Computed density, volume per atom and formation energy for crystals of space group P-6m2

We calculated the density, volume per atom and formation energy of 17 crystals of space group P-6m2. The method was MACE-MPA-0, and the runs were done in MACE 0.3.16.

```
crystal,density (g/cm³),volume per atom (Å³),formation energy (eV/atom)
SrAg4CS,6.2,21.574,0.47
Mn4Bi3As,8.9,21.493,0.10
Si5Ge,2.8,20.983,0.01
Cu3Ge,8.2,13.410,0.13
Rb3K3Bi2,3.3,49.764,-0.34
MnCoSeS,5.9,15.895,-0.29
YMn6Si3Ge2Sn,6.7,14.599,-0.32
Li6CO,1.5,9.907,-0.40
Al3Cu3Rh2,6.8,14.634,-0.39
TaV3C4,6.9,11.429,-0.31
La2HfTe2N2,7.5,23.259,-1.05
Ge3Sn,5.3,26.166,0.04
IrRu3,14.7,13.977,-0.01
Sn2TeSe,6.0,30.534,-0.33
Mn4Te3Se,6.2,22.889,-0.20
Hf6AlSiC4,10.9,14.931,-0.87
YGaIn2O6,5.9,13.642,-2.17
```

Put the volume per atom next to the formation energy. No clear pattern shows up in this set. Cu3Ge and YGaIn2O6 almost match in volume per atom: 13.410 Å³ against 13.642 Å³. In formation energy they differ clearly: 0.13 eV/atom against −2.17 eV/atom. In the table, SrAg4CS has the highest formation energy. That value is 0.47 eV/atom. At the other end sits YGaIn2O6, with −2.17 eV/atom.